Crystals of space group P3m1: maximum zone-centre phonon frequency without LO shift and minimum direct gap

The maximum zone-centre phonon frequency without LO shift and minimum direct gap of 9 crystals of space group P3m1 are given in the table below. None of these values is measured: each was calculated with r2SCAN in GPAW.

| crystal | max. phonon at Γ, no LO shift (cm⁻¹) | minimum direct gap (eV) |
|---|---|---|
| Pb2TeSe | 116.63 | 1.302 |
| Pb4TeSeS2 | 220.26 | 1.615 |
| AlGa3Sb4 | 325.15 | 0.495 |
| MgHg2S3 | 347.14 | 0.666 |
| Mg3HgSe2S2 | 365.62 | 1.609 |
| MgZnPI | 389.13 | 1.294 |
| Zn3BeTe4 | 461.21 | 2.138 |
| Si5Sn | 493.54 | 0.700 |
| BaGaGeH | 1188.48 | 0.511 |

In this table there is no clear relationship between the maximum zone-centre phonon frequency without LO shift and the minimum direct gap. If the table is split into the 3 crystals that contain tellurium and the remainder, the mean minimum direct gap is 1.685 eV for the first group and 0.879 eV for the second. Looking at the minimum direct gap, the two ends of the range are Zn3BeTe4 at 2.138 eV and AlGa3Sb4 at 0.495 eV.